This table gathers calculated values of gap between filled and empty levels and maximum atomic spin moment for 11 point defects in crystals that contain oxygen. The calculations used r2SCAN0 and were run in the unnamed code. We used structures previously relaxed at the PBEsol level.

```
crystal    crystal structure                                                                   defect  gap between filled and empty levels (eV)  max. spin moment of an atom (μB)
Al3GaO6                   R3                                               Zn-doped, cell of 40 atoms                                      0.00                             0.120
ZrHf2TiO8              P-42m                                             Zr vacancy, cell of 47 atoms                                      0.00                             0.370
AlGaCu2O4               C2/m  Al vacancy, +2.4% biaxial strain in the (10-10) plane, cell of 31 atoms                                      0.00                             0.344
GaInO3                  C2/m                                                                 12.5% Zn                                      1.67                             0.604
Li2PNO2               Cmc2_1                                               Ge-doped, cell of 36 atoms                                      1.69                             0.485
InGaZnO4                 R3m                                               Hg-doped, cell of 28 atoms                                      1.99                             0.321
BaMnO3      cubic perovskite                                         O interstitial, cell of 41 atoms                                      2.42                             2.599
Zr3GeO8                 Cmmm                               Zr vacancy (site 1 of 2), cell of 23 atoms                                      2.56                             0.966
La2Ti2O7              Cmc2_1                                                                  7.14% N                                      3.07                             0.627
LaGaO3                  Imma                                               Ti-doped, cell of 30 atoms                                      4.32                             0.733
SiCO4                     P2                               Si vacancy (site 2 of 2), cell of 35 atoms                                      4.42                             0.665
```

Crystals with a larger gap between filled and empty levels tend to have a larger maximum atomic spin moment as well. The Si vacancy in SiCO4 and the O interstitial in BaMnO3 go against this trend: the Si vacancy in SiCO4 has the larger gap between filled and empty levels of the two (4.42 eV against 2.42 eV), yet its maximum atomic spin moment is smaller (0.665 μB against 2.599 μB).